Using MACE-MPA-0 in MACE 0.3.16, we calculated the surface energy and mean nearest-neighbour distance of 11 films that contain nickel, and the results are listed below.

| crystal | crystal structure | film | surface energy (J/m²) | mean nearest-neighbour distance (Å) |
|---|---|---|---|---|
| Fe2Ni3(100) | C2/m | 7.1 Å | 2.5 | 2.4430 |
| FeNiB2(010) | P2_1/m | 4.5 Å | 2.5 | 1.9321 |
| VNiPt(100) | Imm2 | 5.3 Å | 2.2 | 2.4844 |
| Zr2Ni(101) | I4/mcm | 6.0 Å | 1.7 | 2.6354 |
| NiPdSi2(010) | P2_1/m | 10.1 Å | 1.6 | 2.3183 |
| Al3NiPt(11-20) | P3m1 | 4.1 Å | 1.4 | 2.4682 |
| CaNi2Si2(100) | I4/mmm | 7.9 Å | 1.3 | 2.4175 |
| AlNiPdBi(110) | Pmn2_1 | 10.5 Å | 0.8 | 2.5325 |
| NiPt5SiGe3(010) | Amm2 | 3.5 Å | 0.8 | 2.3567 |
| Cr2NiTe4(001) | C2/m | 11.9 Å | 0.8 | 2.6157 |
| NiSbSe(001) | P2_13 | 6.0 Å | 0.5 | 2.4511 |

Despite nearly matching mean nearest-neighbour distance (2.4844 Å for VNiPt(100), 2.4682 Å for Al3NiPt(11-20)), the two differ clearly in surface energy, with 2.2 J/m² and 1.4 J/m². Knowing the mean nearest-neighbour distance of a crystal in this set tells you little about its surface energy.